### Basal-plane product of resistivity and mean free path and c-axis Drude plasma energy of crystals of three elements from calculation

The basal-plane product of resistivity and mean free path and c-axis Drude plasma energy in this table belong to 15 crystals of three elements and result from calculations with r2SCAN in the unnamed plane-wave code. You start from structures that were already relaxed with PBEsol. The column with the mean atomic mass follows from the formula and does not depend on the calculations.

```
crystal            basal-plane product of resistivity and mean free path (×10⁻¹⁶ Ω m²)  mean atomic mass (u)  c-axis Drude plasma energy (eV)
CoPtO2 (R-3m)                                                                   14.733                  71.5                             0.12
CoNiSi2 (P4/mmm)                                                                 8.629                  43.4                             5.04
CaCu2Sb2 (P-3m1)                                                                18.331                  82.1                             4.30
TiCoCu2 (P4mm)                                                                  11.199                  58.5                             1.90
Ti2NbRu3 (P4/mmm)                                                               12.245                  82.0                             2.80
PdSiGe (P4/nmm)                                                                  8.031                  69.0                             8.28
CdCuSi (P6_3/mmc)                                                                9.233                  68.0                             9.46
TiAl2Ru3 (P-3m1)                                                                10.358                  67.5                             4.28
LaCuSi (P6_3/mmc)                                                               33.444                  76.8                             1.40
TiTaIr2 (P4/mmm)                                                                 8.960                 153.3                             4.09
AlNiCu (I4mm)                                                                    7.185                  49.7                             6.97
TiNbRu2 (P4/mmm)                                                                 9.334                  85.7                             3.98
Al2CuPt (P4/mmm)                                                                10.186                  78.1                             8.06
Al4CuRh (I422)                                                                   9.671                  45.7                             5.28
NbAlRu2 (P4/mmm)                                                                16.665                  80.5                             2.78
```

The c-axis Drude plasma energy and the basal-plane product of resistivity and mean free path mostly move in opposite directions: where the c-axis Drude plasma energy is higher, the basal-plane product of resistivity and mean free path is usually smaller. CaCu2Sb2 and TiCoCu2 go against the tendency. The c-axis Drude plasma energy of CaCu2Sb2 is higher (4.30 eV, compared with 1.90 eV), and still its basal-plane product of resistivity and mean free path is larger: 18.331 ×10⁻¹⁶ Ω m² compared with 11.199 ×10⁻¹⁶ Ω m².